Maximum shift of a host atom and outward shift of the neighbours in a set of point defects in crystals that contain hafnium

This table covers maximum shift of a host atom and outward shift of the neighbours for 6 point defects in crystals that contain hafnium. The numbers come from calculations. They were run in the chgnet package with CHGNet 0.3.0+D3(BJ).

```
crystal    crystal structure                                                                   defect  max. shift of a host atom (Å)  mean outward shift of neighbours (Å)
ZrHfSi2O8              I-4m2                                      Zr-on-Hf antisite, cell of 48 atoms                          0.021                                  0.02
HfSe2              CdI2 type  Se vacancy, −0.75% biaxial strain in the (0001) plane, cell of 26 atoms                          0.127                                  0.13
Li2HfWO6                  R3                                             Hf vacancy, cell of 39 atoms                          0.598                                  0.19
Ba2HfTiO6              Fm-3m                                      Ti-on-Hf antisite, cell of 40 atoms                          0.143                                 -0.06
HfO2                       –                                       O vacancy, sheet, cell of 35 atoms                          0.171                                  0.08
ZrHfTi2O8                I-4                                O vacancy (site 1 of 2), cell of 23 atoms                          0.281                                 -0.10
```

The top value of the outward shift of the neighbours belongs to the Hf vacancy in Li2HfWO6: 0.19 Å. The bottom value belongs to the O vacancy in ZrHfTi2O8: -0.10 Å. Sort the crystals by maximum shift of a host atom. The outward shift of the neighbours then shows no clear order.